## Calculated maximum zone-centre phonon frequency without LO shift, minimum direct gap, static permittivity and minimum optical phonon frequency of crystals of two elements

We calculated the maximum zone-centre phonon frequency without LO shift, minimum direct gap, static permittivity and minimum optical phonon frequency of 6 crystals of two elements with RPBE+D3. The calculations were run in VASP. The results are in the table.

\begin{tabular}{lrrrr}
\hline
crystal & max. phonon at Γ, no LO shift (cm⁻¹) & minimum direct gap (eV) & static relative permittivity & min. optical phonon at Γ (cm⁻¹) \\
\hline
LiI (NiAs type) & 330.3 & 4.4 & 18.4 & 53.59 \\
LiBr (NiAs type) & 379.1 & 5.1 & 17.4 & 68.69 \\
LiCl (NiAs type) & 419.4 & 6.4 & 18.3 & 92.10 \\
CdCl2 (R-3m) & 213.0 & 3.7 & 7.8 & 110.87 \\
Li2Te (antifluorite) & 302.7 & 3.4 & 8.4 & 254.36 \\
Li2Se (antifluorite) & 345.9 & 3.7 & 7.8 & 286.75 \\
\hline
\end{tabular}

In the series LiCl 18.3, LiBr 17.4, LiI 18.4, one element moves down its group. The static permittivity does not change in one direction only. Crystals with a higher minimum optical phonon frequency mostly have a lower static permittivity. This is a trend, not a strict rule. LiCl does not fit the trend when compared with LiBr. It has the higher minimum optical phonon frequency of the two (92.10 cm⁻¹ and 68.69 cm⁻¹). However, its static permittivity is higher (18.3 and 17.4).